### Single layers: effective electron mass, minimum direct gap and effective hole mass

Listed below are 10 single layers together with their effective electron mass, minimum direct gap and effective hole mass, each obtained from a PBE+D3(BJ) calculation in the unnamed code.

```
crystal     electron mass (mₑ)  minimum direct gap (eV)  hole mass (mₑ)
SiS2                      0.49                     3.46            1.44
Hg3AsSe3SI                0.40                     1.80            0.52
Mo3Se2S4                  0.53                     1.71            0.64
BiSbS2I2                  0.27                     1.64            0.95
InBiSe3                   0.14                     1.51            0.44
In2Se3                    0.20                     1.33            0.43
Sb2Te3                    0.10                     0.98            0.22
SnSeS                     0.34                     0.97            0.40
GeSnSe3S                  0.37                     0.50            0.37
Zr3HfSe8                  0.32                     0.39            0.17
```

Crystals with a larger effective hole mass tend, on the whole, to have a larger minimum direct gap as well. An exception is BiSbS2I2 compared with Hg3AsSe3SI: although the effective hole mass of BiSbS2I2 is larger (0.95 mₑ against 0.52 mₑ), its minimum direct gap is smaller (1.64 eV against 1.80 eV).